# A table of maximum zone-centre phonon frequency without LO shift, mean nearest-neighbour distance, minimum optical phonon frequency and formation energy for crystals of four elements

Using MACE-MPA-0 in MACE, we obtained the maximum zone-centre phonon frequency without LO shift, mean nearest-neighbour distance, minimum optical phonon frequency and formation energy of 12 crystals of four elements. The table shows them.

| crystal | max. phonon at Γ, no LO shift (cm⁻¹) | mean nearest-neighbour distance (Å) | min. optical phonon at Γ (cm⁻¹) | formation energy (eV/atom) |
|---|---|---|---|---|
| MnFeCoPd (P4mm) | 216 | 2.5144 | 128.8 | 0.028 |
| TiCo3Ru3Mo (P-4m2) | 229 | 2.6153 | 119.6 | -0.105 |
| Al8CoNi4Cu (P2/m) | 351 | 2.4372 | 118.3 | -0.543 |
| TaNbWSi6 (Fmm2) | 385 | 2.6352 | 117.7 | -0.425 |
| ZrTi2NbSi4 (Pm) | 392 | 2.5092 | 128.1 | -0.753 |
| LiAgSb2O6 (R32) | 697 | 2.0556 | -173.5 | -1.401 |
| ZrHfAl4C5 (R3m) | 698 | 2.0934 | 90.2 | -0.440 |
| MgZnGeO4 (I2_12_12_1) | 712 | 1.8411 | 85.5 | -2.076 |
| LaLuSc2O6 (I-42m) | 760 | 2.1295 | -217.2 | -3.555 |
| Y2ScTaO7 (Cmmm) | 790 | 2.1054 | -217.5 | -3.391 |
| Na2TaNbO6 (P4/mmm) | 883 | 2.1601 | -150.6 | -2.677 |
| Nd2HgSiO6 (P4/mmm) | 982 | 2.0548 | -366.6 | -2.178 |

In most cases, a higher minimum optical phonon frequency goes with a larger mean nearest-neighbour distance. MgZnGeO4 and Y2ScTaO7 go against this trend. The minimum optical phonon frequency of MgZnGeO4 is higher (85.5 cm⁻¹ against -217.5 cm⁻¹). Yet its mean nearest-neighbour distance is smaller: 1.8411 Å against 2.1054 Å. Another exception involves ZrTi2NbSi4 and TaNbWSi6. ZrTi2NbSi4 has the higher minimum optical phonon frequency, with 128.1 cm⁻¹ compared with 117.7 cm⁻¹ for TaNbWSi6. Even so, its mean nearest-neighbour distance of 2.5092 Å is smaller than the 2.6352 Å of TaNbWSi6. TaNbWSi6 has the largest mean nearest-neighbour distance, 2.6352 Å. MgZnGeO4 has the smallest mean nearest-neighbour distance, 1.8411 Å. Imaginary phonon frequencies appear in the table as negative numbers. Their presence means that this form of the structure is not stable.